# Computed change in volume per atom and substitution energy of selected carbon-doped crystals that contain nitrogen

Listed below are the change in volume per atom and substitution energy of 15 carbon-doped crystals that contain nitrogen. All values were calculated at the PET-OMat-S level, with UPET used throughout.

```
crystal,crystal structure,defect,change in volume (%),substitution energy (eV)
MoN,P6_3/mmc,"C-doped, cell of 32 atoms",0.23,0.39
ZrHfN2,P-1,"C-doped, cell of 32 atoms",0.51,1.36
Hf3VN4,Cmmm,"C-doped, cell of 32 atoms",0.49,1.38
Ti3CrN4,P4/mmm,"C-doped, cell of 32 atoms",0.44,1.64
Ti2N,I4_1/amd,"C-doped, cell of 30 atoms",0.55,2.02
GaInN2,P3m1,"C-doped, cell of 36 atoms",0.59,2.76
Sc3ZrN4,Pm-3m,"C-doped, cell of 32 atoms",0.65,2.86
ZrSi2Ge3N8,R-3m,"C-doped, cell of 28 atoms",0.77,3.14
YScInN3,Cm,"C-doped, cell of 24 atoms",0.99,3.35
Sc3Te3N,P-62m,"C-doped, cell of 28 atoms",0.16,3.65
YSc4N5,R-3m,"C-doped, cell of 30 atoms",0.75,3.75
ScAl5N6,C2/m,"C-doped, cell of 36 atoms",1.09,3.78
Ga3AlN4,P3m1,"C-doped, cell of 32 atoms",1.05,3.87
ZnAlNO,Pca2_1,"C-doped, cell of 32 atoms",1.16,4.17
AlN,wurtzite,"C-doped, cell of 36 atoms",1.45,4.50
```

The extremes of the substitution energy are given by C-doped AlN with 4.50 eV at the upper end and by C-doped MoN with 0.39 eV at the lower end. Where the substitution energy is higher, the change in volume per atom is mostly larger too. Not every pair fits. For C-doped Sc3Te3N the substitution energy is 3.65 eV and the change in volume per atom is 0.16 %. For C-doped Ti2N they are 2.02 eV and 0.55 %. The change in volume per atom of C-doped Sc3Te3N is smaller, although its substitution energy is higher. The defects are treated as neutral, and their energies refer to atoms exchanged with the pure elements.